Table of electron affinity and minimum direct gap for single layers that contain sulfur

The electron affinity and minimum direct gap reported here for 9 single layers that contain sulfur are calculated values. I obtained them with PBE+D3(BJ), as implemented in VASP 6.6.1, and list them in the table.

| crystal | electron affinity (eV) | minimum direct gap (eV) |
|---|---|---|
| Al2SeS | 3.938 | 2.70 |
| ScBiS3 | 4.382 | 2.23 |
| ReSeS | 3.917 | 1.39 |
| ScAsS3 | 4.923 | 1.36 |
| Pt5Se8S2 | 4.328 | 1.33 |
| Zr2HfS6 | 5.255 | 1.24 |
| MnReS4 | 4.745 | 1.03 |
| Zr3Se2S4 | 5.226 | 0.89 |
| Ta2S5 | 5.626 | 0.29 |

The electron affinity and the minimum direct gap broadly run against each other in this table. A larger electron affinity usually comes with a smaller minimum direct gap. I find a departure from this tendency in Al2SeS and ReSeS. The electron affinity is 3.938 eV for Al2SeS and 3.917 eV for ReSeS, so it is larger for Al2SeS, yet the minimum direct gap of Al2SeS, 2.70 eV, is larger than the 1.39 eV of ReSeS. With electron affinities of 3.938 eV and 3.917 eV, Al2SeS and ReSeS are almost alike in this respect. Their minimum direct gaps, however, are distinctly different: 2.70 eV and 1.39 eV. In this set, the minimum direct gap is largest for Al2SeS and smallest for Ta2S5, at 2.70 eV and 0.29 eV respectively.